# Table of minimum direct gap and electron affinity for films that contain magnesium

This table covers 9 films that contain magnesium. Their minimum direct gap and electron affinity were obtained from calculations with PBE+D3(BJ) in GPAW. All structures had been relaxed with PBE prior to the calculations reported here.

| crystal | crystal structure | film | minimum direct gap (eV) | electron affinity (eV) |
|---|---|---|---|---|
| MgH2(100) | rutile | 13.5 Å | 3.7 | 2.677 |
| MgZnSe2(11-20) | P3m1 | 4.1 Å | 3.1 | 3.193 |
| MgTe(10-10) | wurtzite | 8.0 Å | 2.5 | 3.342 |
| Mg2SeS(11-20) | P3m1 | 8.3 Å | 3.0 | 3.456 |
| MgCd2Te3(11-20) | P3m1 | 7.0 Å | 1.8 | 3.610 |
| MgZn2SeS2(100) | I-4m2 | 8.0 Å | 2.3 | 3.728 |
| Mg2TeS(10-10) | – | 7 Å, S at the surface | 1.5 | 4.163 |
| Mg2PBr(11-20) | R3m | 16.9 Å | 0.9 | 4.175 |
| MgTe2(111) | Pa-3 | 12.3 Å | 0.7 | 4.837 |

- The minimum direct gap ranges from 0.7 eV for MgTe2(111) to 3.7 eV for MgH2(100).
- A larger electron affinity tends to go with a smaller minimum direct gap, although not in every case.
- Mg2SeS(11-20) has a larger electron affinity than MgTe(10-10) (3.456 eV against 3.342 eV), yet its minimum direct gap is larger, at 3.0 eV against 2.5 eV.
- A mean minimum direct gap of 1.6 eV applies to the 4 crystals that contain tellurium, while the rest average 2.6 eV.